### Table of densities of states near the Fermi level for crystals that contain indium

Table lists 14 crystals that contain indium with densities of states near the Fermi level, calculated with RPBE in SIESTA. Input structures: relaxed with PBEsol. Mean atomic mass: taken from the formula, not computed.

| crystal | mean atomic mass (u) | DOS within 0.2 eV of the Fermi level (states/eV per atom) |
|---|---|---|
| AlInSbP (R3m) | 74 | 0.052 |
| InCu3O2 (R-3m) | 56 | 0.086 |
| ZrHfIn6 (I4mm) | 120 | 0.275 |
| InAgSe2 (P4/nmm) | 95 | 0.283 |
| InAg2 (R-3m) | 110 | 0.302 |
| In4Ag3Au (P3m1) | 122 | 0.314 |
| GaInSb2 (Pmmn) | 107 | 0.391 |
| AlIn (R-3m) | 71 | 0.438 |
| LiLaIn6 (P4/mmm) | 104 | 0.483 |
| ScInCo6N2 (P4/mmm) | 54 | 0.552 |
| In2Ni (P-3m1) | 96 | 0.589 |
| GaInCuO4 (R3m) | 45 | 0.802 |
| Ba6InAg (P-6m2) | 131 | 1.302 |
| Nb3In (Pm-3n) | 98 | 1.561 |

The highest density of states near the Fermi level belongs to Nb3In (1.561 states/eV per atom) and the lowest to AlInSbP (0.052 states/eV per atom). No clear relation between mean atomic mass and density of states near the Fermi level in this table.